## Crystals that contain oxygen compared by volume per atom and density

Calculations with SevenNet-l3i5 in SevenNet 0.13.0 supplied the volume per atom and density for the 12 crystals that contain oxygen listed here. The column for mean atomic mass stands apart from the others, since it is obtained from the formula alone.

| crystal | structure | mean atomic mass (u) | volume per atom (Å³) | density (g/cm³) |
|---|---|---|---|---|
| CdCo3O4 | P3m1 | 44.15 | 13.21 | 5.6 |
| CaZn3O4 | Cm | 37.53 | 13.66 | 4.6 |
| BaTi2SnO6 | I4mm | 44.78 | 14.92 | 5.0 |
| NaO | Immm | 19.49 | 13.81 | 2.3 |
| BeO | wurtzite | 12.51 | 6.99 | 3.0 |
| La2YScO6 | P3m1 | 50.77 | 14.57 | 5.8 |
| La2SnO4 | I4/mmm | 65.79 | 17.82 | 6.1 |
| Mg2ZnCd3O6 | Cm | 45.60 | 14.51 | 5.2 |
| Ba3SrSn4O12 | Im-3m | 58.32 | 14.49 | 6.7 |
| ZrTiGe2O6 | Pmm2 | 38.03 | 13.73 | 4.6 |
| MgCd4O5 | Cm | 55.39 | 16.04 | 5.7 |
| KCr2FeO8 | C2/m | 27.24 | 16.27 | 2.8 |

Of all the entries, Ba3SrSn4O12 shows the highest density and NaO the lowest: 6.7 g/cm³ against 2.3 g/cm³. Read row by row, the table suggests that the density mostly follows the mean atomic mass upward. One departure from the rule concerns BaTi2SnO6 and CdCo3O4. Although BaTi2SnO6 has the higher mean atomic mass (44.78 u, compared with 44.15 u), its density of 5.0 g/cm³ is lower than the 5.6 g/cm³ of CdCo3O4. The atoms of BaTi2SnO6 are heavier than those of CdCo3O4, yet BaTi2SnO6 is the less dense crystal. The reason is its larger volume per atom, 14.92 Å³ compared with 13.21 Å³. Averaged over the 3 crystals that contain tin, the density is 5.9 g/cm³. For the remainder, the average is 4.4 g/cm³.